Below are 11 films that contain sulfur with their band gap, electron affinity and ionisation energy, as calculated using VASP 6.6.1 with PBE. The crystal structures had been relaxed with PBEsol before these calculations.

```
crystal           crystal structure    film  band gap (eV)  electron affinity (eV)  ionisation energy (eV)
ZnSiS3(010)                      Cc  11.1 Å          1.783                     4.2                     6.0
Cd5TeSeS3(11-20)                R3m   6.4 Å          1.599                     4.0                     5.6
PdPtSe2S2(001)               P2_1/c  11.2 Å          0.244                     4.8                     5.0
KBiS2(11-20)                   R-3m  12.3 Å          1.846                     2.6                     4.4
Ge5Te4S(010)                     Cm   6.1 Å          0.464                     4.2                     4.7
HgSO4(100)                   Pmn2_1  16.4 Å          1.544                     6.0                     7.6
CuAsS(100)                     Pnma  11.3 Å          0.186                     4.1                     4.3
BaS(110)                  rock salt  20.2 Å          1.639                     2.2                     3.8
NaBiS2(11-20)                  R-3m   8.0 Å          1.846                     2.9                     4.7
Li3AuS2(010)                   Ibam   5.6 Å          2.446                     1.9                     4.3
Zn2SeS(11-20)                   R3m   7.8 Å          2.244                     3.6                     5.8
```

Where electron affinity is larger, band gap is usually smaller. Against the tendency, HgSO4(100) shows a larger electron affinity than CuAsS(100) (6.0 eV vs. 4.1 eV), while its band gap is larger (1.544 eV vs. 0.186 eV). Band gap ranges from 0.186 eV for CuAsS(100) up to 2.446 eV for Li3AuS2(010).